### Crystals that contain hydrogen compared by maximum zone-centre phonon frequency without LO shift and electronic permittivity

This table brings together 7 crystals that contain hydrogen and their maximum zone-centre phonon frequency without LO shift and electronic permittivity. The numbers come from r2SCAN+D4 calculations run in the unnamed code.

```
crystal          max. phonon at Γ, no LO shift (cm⁻¹)  electronic relative permittivity
HgH4C3NF2 (P-1)                               3216.79                              3.10
Li4PH (I4_1/a)                                 911.48                              5.58
HgH4C3I2N (P-1)                               3156.97                              3.70
Li4HN (I4_1/a)                                 907.36                              4.60
LiH2N (I-4)                                   3510.58                              2.61
TeH3C4 (P2_1/c)                               3218.21                              3.87
Li4AsH (I4_1/a)                                927.25                              6.08
```

A higher maximum zone-centre phonon frequency without LO shift mostly goes with a lower electronic permittivity in this table, although the trend is not strict. Not all crystals follow this pattern. The maximum zone-centre phonon frequency without LO shift is higher for Li4AsH (927.25 cm⁻¹) than for Li4HN (907.36 cm⁻¹), whereas the electronic permittivity of Li4AsH (6.08) is higher than that of Li4HN (4.60). On average, the electronic permittivity is 3.50 for the 4 crystals that contain nitrogen and 5.18 for the rest. Of all the crystals in the table, Li4AsH has the highest electronic permittivity at 6.08, while LiH2N has the lowest electronic permittivity at 2.61.